Crystals that contain mercury: elastic constant C11 and elastic constant C12

We calculated the elastic constant C11 and elastic constant C12 of 9 crystals that contain mercury with PET-MAD-S 1.6, using UPET, and collected the results in the table below.

| crystal | structure | C11 (GPa) | C12 (GPa) |
|---|---|---|---|
| CuHgPt2 | Heusler | 163 | 188 |
| Zn2HgS3 | P3m1 | 96 | 50 |
| Mg2Cd2HgS5 | R3m | 85 | 47 |
| LaAlHg2 | Heusler | 85 | 63 |
| HgS | wurtzite | 72 | 49 |
| Hg4SeS3 | P3m1 | 70 | 46 |
| Hg2TeS | P3m1 | 60 | 35 |
| Al2HgTe4 | I-4 | 45 | 19 |
| CaHgBr3 | R3c | 35 | 28 |

As a rule, a higher elastic constant C12 comes with a higher elastic constant C11 here, with some exceptions. Compare LaAlHg2 and Zn2HgS3. The elastic constant C12 is 63 GPa for LaAlHg2 and 50 GPa for Zn2HgS3, so LaAlHg2 has the higher elastic constant C12. Still, its elastic constant C11 of 85 GPa is lower than the 96 GPa of Zn2HgS3. The highest elastic constant C12 belongs to CuHgPt2 (188 GPa), the lowest elastic constant C12 to Al2HgTe4 (19 GPa).